## Results for distance to the site's neighbours, change in volume per atom and substitution energy of zinc-doped crystals

For 11 zinc-doped crystals, the distance to the site's neighbours, change in volume per atom and substitution energy were calculated with PET-OMAD-S in UPET, and the results are collected in the following table.

```
crystal       crystal structure                      defect  mean distance to neighbours (Å)  change in volume (%)  substitution energy (eV)
LiBC                   P6_3/mmc  Zn-doped, cell of 54 atoms                           1.8462                  3.16                      4.81
GaB2As3                    P3m1  Zn-doped, cell of 48 atoms                           2.3249                  2.07                      0.07
Sc4Al2GaInN8               P2/m  Zn-doped, cell of 32 atoms                           2.2421                  1.85                      3.06
AlIn3N4                      Pm  Zn-doped, cell of 32 atoms                           2.0805                  0.94                      3.37
Ga4InN5                     R3m  Zn-doped, cell of 30 atoms                           2.0343                  0.26                      1.89
Ba3SrSi8                    R32  Zn-doped, cell of 24 atoms                           2.4347                  0.24                      0.10
MgAlAu2                P6_3/mmc  Zn-doped, cell of 32 atoms                           2.6474                 −0.01                      0.40
GaAs                zinc blende  Zn-doped, cell of 32 atoms                           2.4302                 −0.12                      0.50
SrAl2Si2                  P-3m1  Zn-doped, cell of 30 atoms                           2.5394                 −0.19                      0.43
AlGa4InSb6                 P3m1  Zn-doped, cell of 36 atoms                           2.6234                 −0.23                      0.43
Nb4Al3                   P6/mmm  Zn-doped, cell of 28 atoms                           2.7857                 −0.35                      0.34
```

A tendency is seen for the substitution energy to decrease as the distance to the site's neighbours increases: crystals with a larger distance to the site's neighbours mostly show a lower substitution energy. The tendency does not hold for Zn-doped AlGa4InSb6 and Zn-doped GaB2As3. Here Zn-doped AlGa4InSb6 has the larger distance to the site's neighbours (2.6234 Å, against 2.3249 Å for Zn-doped GaB2As3), but its substitution energy, 0.43 eV, is higher than the 0.07 eV found for Zn-doped GaB2As3. Among the crystals listed, Zn-doped LiBC has the highest substitution energy, at 4.81 eV, whereas the lowest substitution energy, 0.07 eV, belongs to Zn-doped GaB2As3. A mean substitution energy of 2.77 eV is obtained for the 3 crystals that contain nitrogen, as compared with 0.89 eV for the others. Only neutral defects are considered, and the atoms added or removed are exchanged with the pure elements.